The table lists the maximum gap near the Fermi level and maximum atomic spin moment of 11 point defects in crystals that contain oxygen. All values were calculated with PBE in GPAW. The crystal structures were relaxed beforehand with a different method, PBEsol.

| crystal | crystal structure | defect | max. gap near the Fermi level (eV) | max. spin moment of an atom (μB) |
|---|---|---|---|---|
| NaLiY2O4 | P2_1 | Na-on-Y antisite (site 2 of 2), cell of 32 atoms | 4.43 | 0.124 |
| LiInO2 | I4_1/amd | Li-on-In antisite, +1.2% biaxial strain in the (001) plane, cell of 32 atoms | 2.10 | 0.136 |
| Li3ClO | Pm-3m | Se-doped, cell of 40 atoms | 4.39 | 0.170 |
| ZrSiO4 | Imm2 | 25% Sb, −1.5% biaxial strain in the (110) plane | 2.77 | 0.186 |
| ScAl2InO6 | R3 | Sc vacancy, cell of 39 atoms | 2.96 | 0.272 |
| NaScO2 | R-3m | Zn-doped, +4.5% biaxial strain in the (0001) plane, cell of 28 atoms | 2.46 | 0.324 |
| GeSnO4 | Cmmm | Ge vacancy, cell of 23 atoms | 1.24 | 0.345 |
| LaScO3 | Pnma | 25% Ti | 3.17 | 0.587 |
| SiGeO4 | P2_1 | Si vacancy, cell of 23 atoms | 2.07 | 0.587 |
| LiZn3SbO6 | R-3c | Pt-doped, cell of 44 atoms | 1.08 | 0.707 |
| AlFeBi2O6 | R3 | Fe vacancy, cell of 39 atoms | 0.24 | 3.085 |

The largest value of the maximum gap near the Fermi level is 4.43 eV, for the Na-on-Y antisite in NaLiY2O4. The smallest is 0.24 eV, for the Fe vacancy in AlFeBi2O6. Crystals with a larger maximum atomic spin moment mostly have a smaller maximum gap near the Fermi level. LaScO3 with 25% Ti is an exception. Its maximum atomic spin moment is larger than that of the Li-on-In antisite in LiInO2 (0.587 μB against 0.136 μB). But its maximum gap near the Fermi level is larger: 3.17 eV against 2.10 eV.